## Table of band gaps for crystals that contain germanium

Calculations with r2SCAN in GPAW supplied the band gaps shown below for 8 crystals that contain germanium. The calculations start from structures relaxed beforehand with rVV10. Mean atomic masses are derived from the formulae, not from the calculations.

\begin{tabular}{lrrr}
\hline
crystal & structure & mean atomic mass (u) & band gap (eV) \\
\hline
GeTe & Pnma & 100.1 & 0.7 \\
Ge2SeS & Pmc2\_1 & 64.1 & 1.3 \\
Si3Ge2PbC2 & P3m1 & 57.6 & 0.0 \\
ScGaGe2Se5 & P3m1 & 72.8 & 0.0 \\
ScGe2SbS5 & P3m1 & 52.5 & 0.9 \\
GeSe & Pnma & 75.8 & 1.0 \\
NbSi3Ge2C2 & P3m1 & 43.3 & 0.0 \\
GaGe2BiSe5 & P3m1 & 91.0 & 0.2 \\
\hline
\end{tabular}

No consistent connection between the mean atomic mass and the band gap can be seen among these crystals.